The table lists density and lattice parameter a for 10 crystals of space group Pmn2_1 that contain tellurium, calculated with r2SCAN+D3(BJ) in VASP 6.6.1. Unlike the other quantities, the mean atomic mass requires no calculation beyond the formula.

```
crystal    mean atomic mass (u)  density (g/cm³)  a (Å)
In2TeSe                  109.05              5.5  4.181
ReSnTe2S2                104.04              7.0  3.406
TiMoTe4                  109.04              7.1  3.494
NbReTe2S2                 99.74              7.4  3.358
ReMoTe2S2                100.25              7.7  3.258
WMoTe2Se2                115.49              8.2  3.398
WMoTe4                   131.70              8.4  3.495
ReWTe2S2                 114.89              8.8  3.271
TaIrTe4                  147.26              9.2  3.785
WTe2                     146.35              9.3  3.502
```

Across the table, the density ranges from 5.5 g/cm³ for In2TeSe to 9.3 g/cm³ for WTe2. A higher density mostly goes with a higher mean atomic mass in this set. Against the trend, NbReTe2S2, although its density (7.4 g/cm³) is higher than that of In2TeSe (5.5 g/cm³), has a mean atomic mass of 99.74 u, which is lower than the 109.05 u of In2TeSe. Density is mean atomic mass over volume per atom. In2TeSe has the heavier atoms, but they take up more room (32.86 Å³ against 22.24 Å³ for NbReTe2S2), so In2TeSe is less dense. Likewise, ReMoTe2S2 has a higher density than TiMoTe4 (7.7 g/cm³ and 7.1 g/cm³), but a lower mean atomic mass (100.25 u and 109.04 u). TiMoTe4 is less dense than ReMoTe2S2 although its atoms are heavier. The reason is the volume per atom: 25.55 Å³ for TiMoTe4 against 21.53 Å³ for ReMoTe2S2. The 4 crystals that contain tungsten have a mean density of 8.7 g/cm³, the remaining ones a mean of 7.3 g/cm³.